The table lists the gap between filled and empty levels and maximum atomic spin moment of 11 point defects in crystals that contain gallium, calculated with r2SCAN in the unnamed plane-wave code.

```
crystal     crystal structure                                      defect  gap between filled and empty levels (eV)  max. spin moment of an atom (μB)
Ga2TeS2                I4_1md                                    12.5% As                                     1.047                               0.4
Sc3GaO6                   R-3  Sc vacancy (site 2 of 2), cell of 39 atoms                                     0.599                               0.7
Ga2O3                    C2/m                                    12.5% Ni                                     0.510                               0.9
Al4GaInN6                  Cm  Al vacancy (site 3 of 4), cell of 23 atoms                                     0.283                               0.6
ZnGa2S4                   I-4  Ga vacancy (site 2 of 2), cell of 34 atoms                                     0.230                               0.4
Al2Ga2SnO8               C2/m                Ga vacancy, cell of 38 atoms                                     0.092                               0.8
LuAlGa2O6                  R3                  Mg-doped, cell of 40 atoms                                     0.000                               0.1
Mg2GaCuSe4              I-42m                   I-doped, cell of 40 atoms                                     0.000                               0.2
Li3Al2GaO6               C2/m  Li vacancy (site 1 of 2), cell of 47 atoms                                     0.000                               0.1
AlGa3O6                    R3                  Hg-doped, cell of 40 atoms                                     0.000                               0.2
AlGaIn2O6               P-6m2                  Zn-doped, cell of 30 atoms                                     0.000                               0.1
```

There is a general trend in the table. When the maximum atomic spin moment is larger, the gap between filled and empty levels is in most cases larger as well. Compare the Ga vacancy in Al2Ga2SnO8 with Ga2TeS2 with 12.5% As: the maximum atomic spin moment is larger for the Ga vacancy in Al2Ga2SnO8 (0.8 μB) than for Ga2TeS2 with 12.5% As (0.4 μB), while the gap between filled and empty levels of the Ga vacancy in Al2Ga2SnO8 (0.092 eV) is smaller than that of Ga2TeS2 with 12.5% As (1.047 eV). This is an exception to the tendency. Among the crystals, 6 contain aluminium. Their mean gap between filled and empty levels is 0.062 eV, while the other crystals have a mean of 0.477 eV.